Calculated values of minimum direct gap and electron affinity are given below for 13 films with (10-10) faces. All calculations used LDA and were run in CP2K. The geometries used here are those obtained from an earlier relaxation with PBEsol.

```
crystal           crystal structure                    film  minimum direct gap (eV)  electron affinity (eV)
ScGaN2(10-10)                  R-3m                   3.6 Å                      1.3                     3.9
InAs(10-10)                wurtzite                   3.7 Å                      1.4                     3.8
In6PN5(10-10)                  P31m                  16.4 Å                      0.3                     5.1
AlGa2N3(10-10)                    –  8 Å, Al at the surface                      1.9                     3.9
SiC(10-10)                   P6_3mc         5.3 Å, H-capped                      3.2                     1.9
GaN(10-10)                        –  8 Å, Ga at the surface                      1.7                     4.4
AlN(10-10)                 wurtzite                   5.4 Å                      2.8                     3.3
ScAl2InO6(10-10)              P-3m1                  11.2 Å                      1.9                     4.3
SnC(10-10)                 wurtzite         9.2 Å, H-capped                      2.5                     2.2
ZnS(10-10)                   P6_3mc                   4.4 Å                      0.6                     4.3
AlInO3(10-10)              P6_3/mmc                   8.5 Å                      1.4                     4.8
AlAs(10-10)                wurtzite                  10.4 Å                      1.7                     3.9
GaAs(10-10)                wurtzite                   6.9 Å                      1.1                     4.0
```

At the top of the range for minimum direct gap is SiC(10-10), with 3.2 eV. At the bottom is In6PN5(10-10), with 0.3 eV. Crystals whose electron affinity is larger mostly show a smaller minimum direct gap. This does not hold for every pair. ScAl2InO6(10-10) has the larger electron affinity (4.3 eV against 3.8 eV for InAs(10-10)), yet its minimum direct gap is larger: 1.9 eV against 1.4 eV.